Data for crystals of space group I4/mmm: calculated densities of states near the Fermi level

We calculated the densities of states near the Fermi level of 10 crystals of space group I4/mmm with LAK. The calculations were run in VASP, and the results are collected in the table below. Before these calculations, the structures had been relaxed with another method, r2SCAN. The mean atomic mass listed here follows from the formula alone and is not an output of the calculations.

```
crystal      mean atomic mass (u)  DOS within 0.2 eV of the Fermi level (states/eV per atom)
Ta3Cu2                     133.99                                                        0.5
Nb3Cu2                      81.16                                                        0.6
LaNi2Ge2                    80.31                                                        0.8
Ti2Ta3C5                    69.86                                                        0.3
Sc2Zn4FeGe2                 61.39                                                        0.3
YScAl2As4                   60.94                                                        0.2
TiTa2V2C5                   57.17                                                        0.5
V3Cu2                       55.98                                                        0.7
ZrNi2Si2                    52.96                                                        0.6
NiPd2Si6                    48.89                                                        0.3
```

The highest density of states near the Fermi level in the table belongs to LaNi2Ge2 (0.8 states/eV per atom). The lowest density of states near the Fermi level belongs to YScAl2As4 (0.2 states/eV per atom). In this table the density of states near the Fermi level and the mean atomic mass show no clear relation to each other. Consider V3Cu2 0.7 states/eV per atom, Nb3Cu2 0.6 states/eV per atom, Ta3Cu2 0.5 states/eV per atom. Here one element moves down its group while the rest stay the same, and the density of states near the Fermi level decreases each time.